## Crystals of three elements: band gap and minimum optical phonon frequency

The table below lists 13 crystals of three elements with their band gap and minimum optical phonon frequency, all calculated with PBE in the unnamed plane-wave code.

```
crystal,structure,band gap (eV),min. optical phonon at Γ (cm⁻¹)
Ti2CrB2,P4/mbm,0.00,179
Ti2MnRu,P4/mmm,0.00,162
HfPtSn,half-Heusler,0.89,146
Al2InN3,Cmc2_1,2.16,126
Co4NiSi10,C2/m,0.00,124
TaInO4,P2/c,3.55,101
Li2TiF6,P4_2/mnm,4.52,76
ScPS4,I-4,1.50,67
Na2MoO4,Cmcm,4.36,40
AuPtSn8,C222,0.00,38
SiPb3Se,P3m1,0.00,15
MgAuP,P-62m,0.00,-81
Co6MoSi6,P6/mmm,0.00,-87
```

Sorting by band gap does not put the minimum optical phonon frequency in any recognizable order. The minimum optical phonon frequency ranges from −87 cm⁻¹ for Co6MoSi6 up to 179 cm⁻¹ for Ti2CrB2.

Read the negative values in the phonon table as imaginary frequencies. An imaginary frequency tells you the structure is not stable in this form.